Here I report calculated lattice parameter c, Young's modulus and bulk modulus for 11 crystals of space group Cmc2_1 that contain nitrogen. All values come from PBE calculations carried out in the unnamed code.

| crystal | c (Å) | Young's modulus (GPa) | bulk modulus (GPa) |
|---|---|---|---|
| Ti2SN2 | 5.38 | 57 | 42.40 |
| Ti2N2O | 5.46 | 81 | 101.55 |
| ScIn2N3 | 5.66 | 130 | 127.63 |
| Ge2N2O | 5.18 | 143 | 80.04 |
| GaIn2N3 | 5.59 | 167 | 134.56 |
| In3BN4 | 5.17 | 169 | 144.61 |
| AlIn2N3 | 5.52 | 175 | 141.64 |
| Si2N2O | 4.90 | 228 | 131.19 |
| Al2InN3 | 5.25 | 240 | 168.12 |
| B3P2N | 4.94 | 444 | 203.17 |
| B3PN2 | 4.60 | 572 | 263.98 |

I observe a tendency for the lattice parameter c to decrease as the Young's modulus increases, with some exceptions. An exception: GaIn2N3 has a higher Young's modulus than Ti2SN2 (167 GPa against 57 GPa), yet its lattice parameter c of 5.59 Å is larger than the 5.38 Å of Ti2SN2. I find a mean lattice parameter c of 4.90 Å for the 3 crystals that contain boron, and of 5.37 Å for all others. ScIn2N3 shows the largest lattice parameter c in the table, 5.66 Å, while B3PN2 shows the smallest, 4.60 Å.